This table collects the change in volume per atom and distance to the site's neighbours of 13 germanium-doped crystals that contain nitrogen. Each value was calculated in MACE with MACE-MPA-0.

```json
[
  {"crystal": "AlBN2", "crystal structure": "R3m", "defect": "Ge-doped, cell of 28 atoms", "change in volume (%)": 0.22, "mean distance to neighbours (Å)": 1.8411},
  {"crystal": "WN2", "crystal structure": "Fd-3m", "defect": "Ge-doped, cell of 24 atoms", "change in volume (%)": 4.39, "mean distance to neighbours (Å)": 2.3395},
  {"crystal": "Hf2TiCN2", "crystal structure": "P3m1", "defect": "Ge-doped, cell of 24 atoms", "change in volume (%)": 4.62, "mean distance to neighbours (Å)": 2.4305},
  {"crystal": "AlN", "crystal structure": "wurtzite", "defect": "Ge-doped, cell of 48 atoms", "change in volume (%)": 1.00, "mean distance to neighbours (Å)": 1.9017},
  {"crystal": "Al2InN3", "crystal structure": "Cmc2_1", "defect": "Ge-doped, cell of 36 atoms", "change in volume (%)": -0.86, "mean distance to neighbours (Å)": 1.9540},
  {"crystal": "AcN", "crystal structure": "wurtzite", "defect": "Ge-doped, cell of 48 atoms", "change in volume (%)": 2.07, "mean distance to neighbours (Å)": 2.9739},
  {"crystal": "GaN", "crystal structure": "zinc blende", "defect": "Ge-doped, cell of 32 atoms", "change in volume (%)": -0.20, "mean distance to neighbours (Å)": 1.9012},
  {"crystal": "Ga2InN3", "crystal structure": "P3m1", "defect": "Ge-doped, cell of 36 atoms", "change in volume (%)": 0.44, "mean distance to neighbours (Å)": 1.9331},
  {"crystal": "Al5GaN6", "crystal structure": "P3m1", "defect": "Ge-doped, cell of 48 atoms", "change in volume (%)": 0.94, "mean distance to neighbours (Å)": 1.9130},
  {"crystal": "SrSi6N8", "crystal structure": "Imm2", "defect": "Ge-doped, cell of 30 atoms", "change in volume (%)": 5.79, "mean distance to neighbours (Å)": 2.2507},
  {"crystal": "ScAlN2", "crystal structure": "P3m1", "defect": "Ge-doped, cell of 36 atoms", "change in volume (%)": 4.32, "mean distance to neighbours (Å)": 2.4361},
  {"crystal": "Nb3Ga3N8", "crystal structure": "Pm", "defect": "Ge-doped, cell of 28 atoms", "change in volume (%)": -1.12, "mean distance to neighbours (Å)": 1.8861},
  {"crystal": "Al2B3N5", "crystal structure": "R3m", "defect": "Ge-doped, cell of 40 atoms", "change in volume (%)": -0.36, "mean distance to neighbours (Å)": 1.8210}
]
```

With 5.79 %, the change in volume per atom of Ge-doped SrSi6N8 is the largest in the table. That of Ge-doped Nb3Ga3N8, −1.12 %, is the smallest. The table shows a tendency for the change in volume per atom to be larger in crystals whose distance to the site's neighbours is larger.

The trend does not hold for Ge-doped AcN and Ge-doped SrSi6N8. Although the distance to the site's neighbours of Ge-doped AcN is larger, at 2.9739 Å compared with 2.2507 Å, its change in volume per atom is smaller: 2.07 % against 5.79 %. Of the crystals in the table, 4 contain gallium. Their mean change in volume per atom is 0.01 %, against 2.35 % for the others.